For 11 crystals of space group Amm2, the density and volume per atom were calculated with PBE in GPAW. The results are given in the following table. The mean atomic mass listed in the table is obtained from the formula and not from the calculations.

| crystal | mean atomic mass (u) | density (g/cm³) | volume per atom (Å³) |
|---|---|---|---|
| Ag2Au2TeSe | 136.0 | 8.6 | 26.314 |
| LaZrGa2Pb2 | 130.7 | 8.4 | 25.767 |
| Au4SnPbP4 | 123.8 | 9.6 | 21.519 |
| Au4GePbP4 | 119.2 | 9.4 | 21.134 |
| Au4SiPbP4 | 114.7 | 9.1 | 21.008 |
| Cd2Hg2SeS3 | 100.1 | 6.1 | 27.362 |
| AlIn3SbAs3 | 89.7 | 5.1 | 29.468 |
| Zn3CdSe4 | 78.1 | 5.2 | 24.996 |
| Ca2GeSn | 67.9 | 4.0 | 27.995 |
| LuFeC2 | 63.7 | 9.1 | 11.627 |
| TaNbS5 | 62.0 | 4.2 | 24.728 |

The density ranges from 4.0 g/cm³ for Ca2GeSn to 9.6 g/cm³ for Au4SnPbP4. In general, crystals with a larger volume per atom have a lower density, although the relation is not strict.

This does not hold for Ag2Au2TeSe and TaNbS5. The volume per atom is 26.314 Å³ for Ag2Au2TeSe and 24.728 Å³ for TaNbS5, whereas the density is 8.6 g/cm³ for Ag2Au2TeSe and 4.2 g/cm³ for TaNbS5, so that the density of Ag2Au2TeSe is higher. A larger volume per atom would by itself make Ag2Au2TeSe less dense than TaNbS5. Its atoms, however, are heavier on average (136.0 u against 62.0 u), and this accounts for its higher density. A monotonic increase in density is seen down the group in the series Au4SiPbP4 9.1 g/cm³, Au4GePbP4 9.4 g/cm³, Au4SnPbP4 9.6 g/cm³. Averaged over the 4 crystals that contain gold, the density is 9.2 g/cm³. For the others, the average is 6.0 g/cm³.

These results do not indicate whether each crystal can actually be made, and some of the crystals exist only on paper.